**Distance to the site's neighbours and change in volume per atom in copper-doped crystals that contain oxygen**

The distance to the site's neighbours and change in volume per atom of 14 copper-doped crystals that contain oxygen were calculated with PET-OMat-S in UPET 0.3.1 and are tabulated below.

| crystal | crystal structure | defect | mean distance to neighbours (Å) | change in volume (%) |
|---|---|---|---|---|
| CdSO4 | Pmn2_1 | Cu-doped, cell of 24 atoms | 2.2390 | −3.2 |
| MgZnCdO3 | P3m1 | Cu-doped, cell of 24 atoms | 2.1980 | 0.1 |
| HfO2 | P2_1/c | Cu-doped, cell of 24 atoms | 2.1715 | −1.0 |
| Mg2ZnO3 | P-3m1 | Cu-doped, cell of 24 atoms | 2.1647 | −0.3 |
| MgSnO3 | R-3 | Cu-doped, cell of 40 atoms | 2.1626 | 0.0 |
| In2O3 | R-3c | Cu-doped, cell of 30 atoms | 2.1112 | −1.9 |
| Mg2SiO4 | spinel | Cu-doped, cell of 56 atoms | 2.1109 | 0.0 |
| Mg2SnO4 | Imma | Cu-doped, cell of 28 atoms | 2.0391 | 0.0 |
| MgZn2O3 | Cm | Cu-doped, cell of 36 atoms | 2.0180 | −0.2 |
| Mg3Zn5O8 | Pm | Cu-doped, cell of 32 atoms | 2.0160 | −0.1 |
| MgZnO2 | Pmn2_1 | Cu-doped, cell of 32 atoms | 2.0133 | −0.2 |
| ZnCdO2 | Pmn2_1 | Cu-doped, cell of 32 atoms | 2.0115 | −0.3 |
| MgZn5O6 | C222 | Cu-doped, cell of 24 atoms | 2.0048 | −0.4 |
| ScZnAlO4 | R3m | Cu-doped, −3% biaxial strain in the (0001) plane, cell of 28 atoms | 1.9654 | 0.1 |

The mean change in volume per atom is −0.1 % for the 9 crystals that contain magnesium and −1.3 % for the remainder. The table shows no clear relation between change in volume per atom and distance to the site's neighbours.